Table of volume per atom and maximum zone-centre phonon frequency without LO shift for crystals that contain ruthenium

Calculations with SevenNet-l3i5 in SevenNet gave volume per atom and maximum zone-centre phonon frequency without LO shift for 14 crystals that contain ruthenium. The table collects the results.

```
crystal    structure  volume per atom (Å³)  max. phonon at Γ, no LO shift (cm⁻¹)
Co2Rh3Ru        C2/m                  13.2                                 237.7
CoRu       CsCl type                  12.0                                 174.6
RuSi         WC type                  13.4                                 397.2
NiRuGe4         R-3m                  16.2                                 237.0
BaRu2PbO6      I-42m                  13.1                                 530.6
Zr2HfRuN2       Amm2                  14.8                                 552.3
RuPbSO3         Amm2                  15.4                                 433.3
RuSe2           Pa-3                  18.1                                 251.6
Ni3Ru5Ge4       Pmm2                  13.4                                 307.3
NbRuN2        P4/mmm                  10.7                                 300.1
Ni3Ru5         Im-3m                  12.7                                 228.2
HfRuSi2         Pmma                  15.8                                 401.9
Sc2RuBiO6         R3                  12.8                                 553.3
PtRuW2          Pmm2                  15.3                                 202.7
```

Of the crystals in the table, Sc2RuBiO6 has the highest maximum zone-centre phonon frequency without LO shift, at 553.3 cm⁻¹. The lowest maximum zone-centre phonon frequency without LO shift belongs to CoRu, at 174.6 cm⁻¹. Across this table, knowing the volume per atom of a crystal says little about its maximum zone-centre phonon frequency without LO shift.